**Results for point defects in crystals that contain oxygen: gap between filled and empty levels and maximum atomic spin moment**

The table below covers 12 point defects in crystals that contain oxygen. Its columns give the gap between filled and empty levels and maximum atomic spin moment. None of these values was measured. They come from HSE06@PBE calculations in GPAW. The geometry of each crystal was relaxed earlier, using PBEsol.

| crystal | crystal structure | defect | gap between filled and empty levels (eV) | max. spin moment of an atom (μB) |
|---|---|---|---|---|
| Li2H2SeO5 | P2_1 | 10% N | 2.9 | 0.29 |
| SiGeO4 | Pmn2_1 | 12.5% N | 2.7 | 0.30 |
| HfSnO4 | Cmmm | 6.25% N, −0.8% biaxial strain in the (010) plane | 2.6 | 0.27 |
| NaNO3 | R-3c | 4.17% Cl | 2.6 | 0.18 |
| Li4ZrO4 | Cmcm | 6.25% N | 2.6 | 0.27 |
| ZrHfO4 | P2_1 | 6.25% N | 2.2 | 0.25 |
| BPO4 | I-4 | P vacancy, cell of 29 atoms | 1.8 | 0.12 |
| Si2SnO6 | C2 | Sb-doped, cell of 36 atoms | 1.7 | 0.20 |
| Ga4SiSnO10 | Amm2 | 10% N | 1.7 | 0.29 |
| SiO2 | P1 | 25% Bi | 1.4 | 0.18 |
| ZnSnO3 | C2/m | 16.7% N | 1.4 | 0.28 |
| HfO2 | P2_1/c | Nb-doped, cell of 24 atoms | 1.4 | 0.66 |

Nb-doped HfO2 has the largest maximum atomic spin moment in the table, at 0.66 μB. The P vacancy in BPO4 has the smallest maximum atomic spin moment, at 0.12 μB. In this table, the gap between filled and empty levels and the maximum atomic spin moment show no clear relation. The mean maximum atomic spin moment is 0.39 μB for the 3 crystals that contain hafnium. It is 0.23 μB for all the others.